# Outward shift of the neighbours, maximum atomic spin moment and gap between filled and empty levels of point defects in crystals that contain titanium

This table lists the outward shift of the neighbours, maximum atomic spin moment and gap between filled and empty levels of 8 point defects in crystals that contain titanium, calculated with PBEsol in VASP 6.6.1.

```
crystal    crystal structure                                             defect  mean outward shift of neighbours (Å)  max. spin moment of an atom (μB)  gap between filled and empty levels (eV)
BaTiO3                   R3m                       Ti vacancy, cell of 34 atoms                                  0.27                              0.20                                       0.0
Mg2TiGeO6                 R3  Ti-on-Mg antisite (site 1 of 2), cell of 40 atoms                                 −0.04                              0.75                                       0.0
Li2TiO3                 C2/c                Li-on-Ti antisite, cell of 36 atoms                                  0.09                              0.38                                       0.0
TiMnO3                   R-3                Ti-on-Mn antisite, cell of 40 atoms                                 −0.08                              4.22                                       0.0
MgTiO3                   R-3                       Ti vacancy, cell of 39 atoms                                  0.24                              0.57                                       0.0
ZrHfTi2O8                 P2         Ti vacancy (site 2 of 2), cell of 23 atoms                                  0.33                              0.37                                       0.0
TiCoSb          half-Heusler                       Ti vacancy, cell of 23 atoms                                  0.02                              0.48                                       0.0
ZrTi3O8                 Cmmm         Ti vacancy (site 2 of 2), cell of 23 atoms                                  0.20                              0.47                                       0.0
```

In general, a larger maximum atomic spin moment is accompanied by a smaller outward shift of the neighbours, with some exceptions. The tendency does not hold for the Ti vacancy in MgTiO3 and the Li-on-Ti antisite in Li2TiO3. Although the maximum atomic spin moment of the Ti vacancy in MgTiO3 is larger (0.57 μB compared with 0.38 μB), its outward shift of the neighbours, 0.24 Å, is larger than that of the Li-on-Ti antisite in Li2TiO3, 0.09 Å. Of the crystals listed, the Ti vacancy in ZrHfTi2O8 has the largest outward shift of the neighbours (0.33 Å) and the Ti-on-Mn antisite in TiMnO3 the smallest (−0.08 Å).